Calculated values of gap between filled and empty levels and defect formation energy are given below for 7 point defects in crystals that contain aluminium. All were obtained with PBE in GPAW.

| crystal | crystal structure | defect | gap between filled and empty levels (eV) | defect formation energy (eV) |
|---|---|---|---|---|
| Mg3Al2N4 | C2/c | Al-on-Mg antisite (6-fold site), cell of 36 atoms | 0.0 | 2.074 |
| ZnAl2O4 | spinel | O vacancy, cell of 27 atoms | 2.4 | 5.575 |
| GaAlSb2 | R3m | Ga-on-Al antisite, cell of 28 atoms | 0.1 | 0.011 |
| Al6GaAs7 | R3m | As-on-Al antisite (site 3 of 6), cell of 42 atoms | 0.3 | 2.233 |
| AlGa3Sb2As2 | R3m | Sb vacancy (next to 4 Ga), cell of 31 atoms | 0.0 | 2.353 |
| Al2GaAs2P | P3m1 | As-on-Ga antisite, cell of 24 atoms | 0.1 | 1.925 |
| AlH3S3 | P2_12_12_1 | S vacancy (site 1 of 3), cell of 27 atoms | 2.8 | 1.419 |

No consistent tendency linking the defect formation energy to the gap between filled and empty levels is observed in the table. If the table is divided, the 4 crystals that contain gallium give a mean gap between filled and empty levels of 0.1 eV, and the others give 1.7 eV.

Only neutral defects are considered. Atoms are taken to be exchanged with the pure elements.